The following table gives calculated values for the substitution energy, change in volume per atom and distance to the site's neighbours of 13 scandium-doped crystals. All values come from MACE-MPA-0 calculations performed in MACE.

| crystal | crystal structure | defect | substitution energy (eV) | change in volume (%) | mean distance to neighbours (Å) |
|---|---|---|---|---|---|
| AlAgO2 | R-3m | Sc-doped, cell of 28 atoms | −0.8 | 3.2 | 2.10 |
| Zr3VC4 | Pm-3m | Sc-doped, cell of 32 atoms | −1.5 | 2.0 | 2.43 |
| TiAl6W | P4/mmm | Sc-doped, cell of 32 atoms | 0.4 | 1.2 | 2.81 |
| GaAs | wurtzite | Sc-doped, cell of 48 atoms | −0.5 | 1.0 | 2.62 |
| ZrHfO4 | P-4m2 | Sc-doped, cell of 24 atoms | 2.3 | 0.8 | 2.12 |
| ZnS | zinc blende | Sc-doped, cell of 54 atoms | −1.7 | 0.5 | 2.44 |
| HfZn2 | cubic Laves | Sc-doped, cell of 24 atoms | −0.3 | 0.2 | 3.09 |
| Zr4AlPb | P-6m2 | Sc-doped, cell of 36 atoms | −0.1 | 0.0 | 3.14 |
| LaLuO3 | P3m1 | Sc-doped, cell of 30 atoms | 0.5 | −0.2 | 2.06 |
| YAlO3 | Imma | Sc-doped, cell of 40 atoms | 0.7 | −0.6 | 2.18 |
| CaIn2O4 | spinel | Sc-doped, cell of 28 atoms | −0.6 | −1.1 | 2.07 |
| CdAs2 | I4_122 | Sc-doped, cell of 24 atoms | −1.2 | −1.3 | 2.71 |
| Ba2LaNbO6 | C2/m | Sc-doped, cell of 40 atoms | −0.4 | −2.5 | 2.19 |

No clear relation between the change in volume per atom and the substitution energy appears in this table. The substitution energy is highest for Sc-doped ZrHfO4, with 2.3 eV, and lowest for Sc-doped ZnS, with −1.7 eV. Only neutral defects are treated, and the energies assume that atoms are exchanged with the pure elements.